## Calculated maximum atomic spin moment and density of states near the Fermi level for films that contain manganese

Calculations with PBEsol, run in FLEUR, gave the maximum atomic spin moment and density of states near the Fermi level of 13 films that contain manganese, which are listed in the table. Before these calculations, the structures were relaxed with PBE.

```
crystal	crystal structure	film	max. spin moment of an atom (μB)	DOS within 0.2 eV of the Fermi level (states/eV per atom)
MnNi3(111)	Cu3Au type	8.2 Å	3.56	1.14
Mn2Fe3(001)	–	7 Å, Mn at the surface	3.45	1.07
MnFeNi2(100)	I-4m2	7.1 Å	3.78	1.05
MnCu(11-20)	R-3m	9.0 Å	3.91	0.87
Mn2GaHg(101)	–	9 Å, Hg at the surface	3.37	0.78
Mn2AlGa(101)	–	9 Å, Al at the surface	2.97	0.75
TiMnSb2(11-20)	P-3m1	8.0 Å	3.73	0.72
Mn2GaSn(101)	–	9 Å, Sn at the surface	2.69	0.66
MnGa(110)	P4/mmm	13.4 Å	3.24	0.63
MnNi(110)	CsCl type	10.3 Å	3.64	0.62
MnZn2Cu(110)	P4/mmm	7.7 Å	3.61	0.62
MnZn3(111)	Cu3Au type	6.6 Å	3.61	0.57
MnBi(10-10)	NiAs type	14.9 Å	3.69	0.49
```

Within this set, knowing the maximum atomic spin moment of a crystal said little about its density of states near the Fermi level. Splitting the table gave a mean density of states near the Fermi level of 0.94 states/eV per atom for the 3 crystals that contain nickel and of 0.72 states/eV per atom for the rest. The density of states near the Fermi level ranged from 0.49 states/eV per atom for MnBi(10-10) to 1.14 states/eV per atom for MnNi3(111), so these two crystals had the lowest and the highest density of states near the Fermi level in the set.